# Films with (11-20) faces, calculated mean nearest-neighbour distance, surface energy and band gap

The mean nearest-neighbour distance, surface energy and band gap below were calculated for 9 films with (11-20) faces with PBEsol, using Quantum ESPRESSO 7.5.

```
crystal          crystal structure   film  mean nearest-neighbour distance (Å)  surface energy (J/m²)  band gap (eV)
SiC3(11-20)                    R3m  8.5 Å                                1.584                    2.2            0.0
ZrWN2(11-20)                 P-6m2  7.3 Å                                2.078                    1.2            0.0
Mg3ZnO4(11-20)                R-3m  7.5 Å                                2.034                    2.1            1.4
Y(11-20)                       hcp  7.2 Å                                3.395                    1.1            0.0
LiNbO2(11-20)             P6_3/mmc  4.3 Å                                1.933                    2.4            0.0
ScAlInN3(11-20)               P3m1  9.4 Å                                2.052                    2.2            0.4
MgZnO2(11-20)                 P3m1  9.8 Å                                1.928                    1.2            2.1
ZrHf2CN(11-20)                 R3m  8.1 Å                                2.138                    2.8            0.0
MgReN2(11-20)             P6_3/mmc  4.3 Å                                1.923                    2.0            0.0
```

Of all entries, ZrHf2CN(11-20) has the highest surface energy (2.8 J/m²) and Y(11-20) the lowest (1.1 J/m²). Band gap and surface energy are not clearly related in these data.